### The substitution energy, distance to the site's neighbours and change in volume per atom of point defects in crystals that contain indium as calculated

I used UPET with PET-OMAD-S to calculate the substitution energy, distance to the site's neighbours and change in volume per atom of 11 point defects in crystals that contain indium. The table collects the results.

| crystal | crystal structure | defect | substitution energy (eV) | mean distance to neighbours (Å) | change in volume (%) |
|---|---|---|---|---|---|
| GaIn2Sb3 | Pm | Te-doped, cell of 24 atoms | -0.391 | 2.8728 | 0.551 |
| Al2In | CdI2 type | Cd-doped, cell of 27 atoms | 0.065 | 3.0690 | 1.480 |
| AlGaIn2Sb3As | Amm2 | Cd-doped, cell of 32 atoms | 0.271 | 2.7336 | 0.824 |
| Al2GaInSbAs3 | Pm | Te-doped, cell of 32 atoms | -0.507 | 2.7285 | 0.111 |
| GaInCu2Se4 | I-4 | Pb-doped, cell of 32 atoms | 1.050 | 2.8630 | 4.575 |
| Sc3InN4 | R-3m | Ge-doped, cell of 32 atoms | 0.420 | 2.1391 | -1.903 |
| In2Pt | antifluorite | Zn-doped, cell of 24 atoms | 0.460 | 2.7142 | -1.205 |
| InAs | rock salt | P-doped, cell of 32 atoms | 0.112 | 2.7609 | -0.604 |
| AlInSbAs | P3m1 | Zn-doped, cell of 36 atoms | 0.132 | 2.5028 | -1.715 |
| InP | rock salt | Ge-doped, cell of 32 atoms | 0.572 | 2.8120 | 0.865 |
| Sc2Al2InN5 | R3m | Ge-doped, cell of 40 atoms | 0.075 | 2.1263 | -1.209 |

There is no clear tendency linking the substitution energy with the change in volume per atom among these crystals. Of the crystals listed, Pb-doped GaInCu2Se4 has the highest substitution energy (1.050 eV) and Te-doped Al2GaInSbAs3 the lowest substitution energy (-0.507 eV). Separating out the 4 crystals that contain antimony gives a mean substitution energy of -0.124 eV for them and 0.393 eV for the rest.

All defects are treated as neutral. Their energies refer to exchange of atoms with the pure elements.